We calculated the density, density of states near the Fermi level and mean nearest-neighbour distance of 15 crystals of space group P6_3/mmc with optB88-vdW, using SIESTA 5.4.2, and list them in the following table.

| crystal | density (g/cm³) | DOS within 0.2 eV of the Fermi level (states/eV per atom) | mean nearest-neighbour distance (Å) |
|---|---|---|---|
| Pt | 20.4 | 1.893 | 2.7991 |
| InAu2 | 14.1 | 0.302 | 2.8452 |
| Hf2GaC | 11.1 | 0.306 | 2.4423 |
| VRh3 | 10.8 | 0.693 | 2.6622 |
| VRu3 | 10.7 | 1.397 | 2.6384 |
| TaO2 | 9.5 | 0.876 | 2.0850 |
| Ag3Sn | 9.4 | 0.271 | 2.9834 |
| InAg2 | 9.2 | 0.271 | 2.8411 |
| InNi2 | 9.0 | 0.725 | 2.5424 |
| InCu2 | 8.6 | 0.209 | 2.6233 |
| TaSi | 8.3 | 0.856 | 2.5081 |
| Zr2GaC | 6.4 | 0.381 | 2.4792 |
| NbO2 | 5.6 | 0.770 | 2.0886 |
| NaSb | 3.3 | 0.731 | 3.0005 |
| KS | 1.5 | 3.343 | 3.1297 |

Within these crystals, the density of states near the Fermi level gives little guide to the density. InCu2 sits at the bottom of the density of states near the Fermi level range with 0.209 states/eV per atom, and KS at the top with 3.343 states/eV per atom. Along InCu2 0.209 states/eV per atom, InAg2 0.271 states/eV per atom, InAu2 0.302 states/eV per atom, where one element moves down its group, each step brings a rise in density of states near the Fermi level.